The table below lists 10 films that contain copper with their maximum atomic spin moment, density of states near the Fermi level and work function, all calculated with r2SCAN in the unnamed code. These runs start from structures that had already been relaxed with PBE.

```
crystal           crystal structure                     film  max. spin moment of an atom (μB)  DOS within 0.2 eV of the Fermi level (states/eV per atom)  work function (eV)
Ni2Cu5Pt7(11-20)                  –  10 Å, Ni at the surface                              1.09                                                       0.65                 4.8
FeCu4(10-11)                   R-3m                    8.8 Å                              3.05                                                       0.45                 4.5
Mg3Zn4Cu2O9(010)                  –  15 Å, Cu at the surface                              0.58                                                       0.09                 5.6
CoCu(11-20)                 WC type                    8.7 Å                              2.08                                                       0.58                 4.5
MnCuAs(010)                    Pnma                    5.5 Å                              3.88                                                       0.49                 4.3
Co2CuAg(110)                   P4mm                    7.6 Å                              2.05                                                       0.54                 4.5
Fe5Ni7Cu2(001)                    –   9 Å, Cu at the surface                              3.08                                                       0.79                 4.4
Co2Cu(100)                   I4/mmm                    6.4 Å                              2.07                                                       0.73                 4.4
Ni2CuPt(100)                      –   9 Å, Cu at the surface                              0.96                                                       0.77                 4.8
Co2Cu5Pt7(11-20)                  –  10 Å, Co at the surface                              2.25                                                       0.54                 4.6
```

MnCuAs(010) has the largest maximum atomic spin moment in the table at 3.88 μB, and Mg3Zn4Cu2O9(010) the smallest maximum atomic spin moment at 0.58 μB. The work function and the maximum atomic spin moment tend to move in opposite directions in this table.

Compare FeCu4(10-11) with Co2Cu(100): at 4.5 eV against 4.4 eV, the work function of FeCu4(10-11) is larger, while its maximum atomic spin moment of 3.05 μB is larger than the 2.07 μB of Co2Cu(100). Split the table into the 3 crystals that contain platinum and the others: the mean maximum atomic spin moment is 1.43 μB for the first group and 2.40 μB for the second.